**Calculated formation energy and band gap of crystals of space group P2_12_12_1**

For 14 crystals of space group P2_12_12_1, we calculated the formation energy and band gap with PBEsol, using VASP, and collect the results in the following table.

| crystal | formation energy (eV/atom) | band gap (eV) |
|---|---|---|
| PdSeS | -0.30 | 0.0 |
| TeO2 | -1.11 | 2.9 |
| NbSe2F | -1.14 | 0.5 |
| NaAs | -0.36 | 0.6 |
| LaAgSe2 | -1.24 | 1.6 |
| Na2PbO2 | -1.30 | 2.2 |
| YAgSe2 | -1.21 | 1.0 |
| ZrHfO4 | -3.62 | 3.6 |
| Ba3B2P4 | -0.66 | 1.5 |
| ScAgSe2 | -1.08 | 0.6 |
| PbF2 | -2.30 | 4.1 |
| Ba3B2N4 | -1.07 | 2.5 |
| GeF2 | -2.08 | 3.8 |
| LuAgSe2 | -1.14 | 1.0 |

The formation energy ranges from -3.62 eV/atom for ZrHfO4 to -0.30 eV/atom for PdSeS. Looking down the table, one sees that the formation energy mostly runs opposite to the band gap: crystals with a larger band gap usually have a lower formation energy. A comparison of Ba3B2P4 with NbSe2F runs against this tendency: Ba3B2P4 has a larger band gap (1.5 eV against 0.5 eV), and yet its formation energy, -0.66 eV/atom, is higher than the -1.14 eV/atom of NbSe2F.

Calculated with PBEsol, band gaps usually come out smaller than in measurement.